# Crystals that contain oxygen compared by band gaps

Values for band gaps of 10 crystals that contain oxygen come from r2SCAN calculations run in Quantum ESPRESSO 7.5. Relaxation was done separately, with PBE. The mean atomic mass column is taken from the formula, not calculated.

```
crystal             mean atomic mass (u)  band gap (eV)
WMoO6 (Pmm2)                       46.97            0.4
SrZrO3 (Pnma)                      45.37            4.3
NbO2 (rutile)                      41.63            0.0
HfTi3O8 (Cmmm)                     37.51            2.4
CdO (rock salt)                    64.20            0.0
Ba2HfTiO6 (P4mm)                   59.70            2.9
MoO2 (fluorite)                    42.65            1.7
ZrTiO4 (P4/nbm)                    33.85            3.4
RbLaHf2O6 (P4/mmm)                 67.74            3.6
NaLiNb2O4 (P-3m1)                  34.97            1.8
```

In this set, the band gap shows no clear trend with the mean atomic mass.